This file covers 21 crystals that contain aluminium. Their band gaps are results of calculations with r2SCAN+D3(BJ) in GPAW, not measured values. Before the present calculations, each structure was relaxed with PBE. Unlike the other columns, the mean atomic mass is obtained from the formula alone.

| crystal | structure | band gap (eV) | mean atomic mass (u) |
|---|---|---|---|
| MgZnAl4O8 | F-43m | 5.014 | 23 |
| Al2Ga3InN6 | Cm | 2.232 | 38 |
| AlCuS2 | I-42d | 2.148 | 39 |
| AlGa4InN6 | Cm | 2.024 | 42 |
| GaAl3As4 | P-4m2 | 1.783 | 56 |
| Al4As3P | Pmm2 | 1.693 | 45 |
| AlGa2As3 | C222_1 | 1.214 | 65 |
| AlIn5P6 | P3m1 | 1.202 | 66 |
| Al5Sb2As2P | Imm2 | 0.918 | 56 |
| AlGaIn4As2P4 | Cm | 0.897 | 69 |
| AlGa3In4N8 | Pm | 0.736 | 50 |
| AlGaSbAs | Pmm2 | 0.419 | 73 |
| Al3InAsN3 | P3m1 | 0.000 | 39 |
| AlGa | Aem2 | 0.000 | 48 |
| Al2Sn | Immm | 0.000 | 58 |
| Al2Au | antifluorite | 0.000 | 84 |
| AlGaSbN | R3m | 0.000 | 58 |
| AlGaPN | Pm | 0.000 | 35 |
| AlSb | rock salt | 0.000 | 74 |
| LiAl | Fd-3m | 0.000 | 17 |
| Al2AsN | P3m1 | 0.000 | 36 |

Within the present data, the band gap gives little indication of the mean atomic mass.